Listed below are the calculated density and volume per atom of 11 crystals that contain silicon. All values come from PET-MAD-S 1.6 calculations carried out in UPET.

```
crystal             density (g/cm³)  volume per atom (Å³)
SiC (Ama2)                     2.98                11.154
Si5Sn (C2/m)                   3.21                22.324
MgZnSi2N4 (P3m1)               3.95                10.603
Si3Ge4Sn (I-42m)               4.45                23.005
Si2GeSn3 (Imm2)                4.83                27.774
SiGe5 (I-4m2)                  4.83                22.404
Zr2Si (I4/mcm)                 5.95                19.582
NiSi (Pmmn)                    6.35                11.347
ZrTaSi4 (F222)                 6.96                15.296
Ti3TaZn2Si2 (Cmme)             7.11                14.934
ZrTaSi2 (Pmmm)                 8.07                16.887
```

No clear connection between the density and the volume per atom can be seen among these crystals. Dividing the mean atomic mass, in u, by the volume per atom, in Å³, and multiplying by 1.6605 yields the density in g/cm³. The 3 crystals that contain tantalum have a mean density of 7.38 g/cm³, while the others have a mean of 4.57 g/cm³. Of all crystals listed, ZrTaSi2 has the highest density (8.07 g/cm³), while SiC has the lowest (2.98 g/cm³).